Longitudinal speed of sound and Fermi velocity for a set of crystals that contain cadmium

In SIESTA 5.4.2, we ran PBEsol calculations on 8 crystals that contain cadmium. The table holds the resulting longitudinal speed of sound and Fermi velocity.

\begin{tabular}{lrrr}
\hline
crystal & structure & longitudinal speed of sound (km/s) & mean Fermi velocity (×10⁵ m/s) \\
\hline
Al2Cd & CdI2 type & 4.43 & 12.35 \\
Hf2CdAg & P4mm & 3.93 & 5.46 \\
CdSnAs2 & R-3m & 4.01 & 7.72 \\
Cd2TeS & P4/mmm & 4.07 & 5.08 \\
Cd3Pd & Cu3Au type & 3.69 & 11.97 \\
Cd3Ni & Cu3Au type & 3.95 & 8.24 \\
CdTe & rock salt & 3.66 & 5.74 \\
CdPt3 & Cu3Au type & 4.01 & 4.37 \\
\hline
\end{tabular}

The longitudinal speed of sound ranges from 3.66 km/s for CdTe to 4.43 km/s for Al2Cd. The Fermi velocity does not follow the longitudinal speed of sound in any clear way here. Cd3Pd (longitudinal speed of sound 3.69 km/s, Fermi velocity 11.97 ×10⁵ m/s) and CdTe (longitudinal speed of sound 3.66 km/s, Fermi velocity 5.74 ×10⁵ m/s) show that two crystals with nearly equal longitudinal speed of sound can differ clearly in Fermi velocity.